Listed below are density of states near the Fermi level, formation energy, density and lattice parameter a of 15 crystals of space group P3m1 that contain selenium. Every value was calculated with rev-vdW-DF2 using Quantum ESPRESSO.

```
crystal,DOS within 0.2 eV of the Fermi level (states/eV per atom),formation energy (eV/atom),density (g/cm³),a (Å)
TaNbSeS3,0.86,-1.115,6.164,3.3521
NbMoSe3S,0.46,-0.864,6.161,3.3393
WSeS,0.38,-0.750,8.478,3.2346
NbPtSe2S2,0.43,-0.699,6.886,3.5390
TiSn2Se3S3,0.09,-0.675,4.904,3.6743
NbSn2Se3S3,0.31,-0.581,5.264,3.6568
NbSnSe3S,0.56,-0.514,5.868,3.5756
NbMo2Te4Se2,0.55,-0.457,7.025,3.5096
Pt2Te2SeS,0.31,-0.346,9.604,3.9044
Cu2SnPbSe5,0.64,-0.194,6.996,3.8693
HgGeSe,0.13,-0.121,7.550,3.9443
CdGeSe,0.30,-0.090,6.250,3.8875
ZnGeSe,0.33,-0.074,6.062,3.7379
GeTeSe,0.56,-0.025,6.294,4.0177
ReWTe3Se,0.57,0.052,9.394,3.5410
```

Crystals with a larger lattice parameter a mostly have a higher formation energy as well, though not without exceptions. Compare Pt2Te2SeS with ReWTe3Se: Pt2Te2SeS has the larger lattice parameter a, 3.9044 Å against 3.5410 Å, and still its formation energy (-0.346 eV/atom) is lower than that of ReWTe3Se (0.052 eV/atom).